Crystals of space group P4mm that contain oxygen: calculated density, band gap and mean nearest-neighbour distance

For 19 crystals of space group P4mm that contain oxygen, the density, band gap and mean nearest-neighbour distance were calculated with r2SCAN using VASP and are given below. Unlike the other columns, the mean atomic mass requires no calculation beyond the formula.

```
crystal    density (g/cm³)  mean atomic mass (u)  band gap (eV)  mean nearest-neighbour distance (Å)
PbZrO3                 7.9                 69.28           2.55                                 2.13
AgNbO3                 6.6                 49.75           1.84                                 2.07
SrZrO3                 5.3                 45.37           3.89                                 2.19
BaNbNO2                6.3                 55.25           1.79                                 2.11
CsNbO3                 5.0                 54.76           2.04                                 2.11
Ca2TiSnO6              4.6                 34.27           2.43                                 2.05
MgZn2CdO4              5.1                 41.43           0.00                                 2.03
Sr2HfTiO6              6.4                 49.76           3.03                                 2.10
MgZnO2                 5.3                 30.42           2.58                                 2.11
MgHfO3                 6.2                 50.16           2.62                                 2.01
BaZr2PbO6              7.0                 62.30           3.66                                 2.21
AgBiO2                 9.4                 87.21           0.38                                 2.27
TiGeO3                 4.4                 33.70           1.86                                 1.91
BaTiPb2O6              7.8                 69.56           0.57                                 2.12
WSeO6                  5.7                 44.85           0.75                                 1.71
SrCaZr2O6              4.7                 40.61           3.82                                 2.13
BaSrPb2O6              7.8                 73.53           0.00                                 2.28
KTiO3                  3.0                 26.99           0.00                                 2.02
SrCaHf2O6              7.0                 58.07           4.25                                 2.14
```

BaSrPb2O6 shows the largest mean nearest-neighbour distance in the table, 2.28 Å, while WSeO6 shows the smallest, 1.71 Å. In general, the mean nearest-neighbour distance is larger where the mean atomic mass is higher. MgHfO3 does not follow this tendency: its mean atomic mass is higher than that of MgZnO2 (50.16 u compared with 30.42 u), yet its mean nearest-neighbour distance is smaller (2.01 Å compared with 2.11 Å). A similar mean atomic mass does not imply a similar mean nearest-neighbour distance: SrZrO3 and WSeO6 have 45.37 u and 44.85 u in the first, but 2.19 Å and 1.71 Å in the second.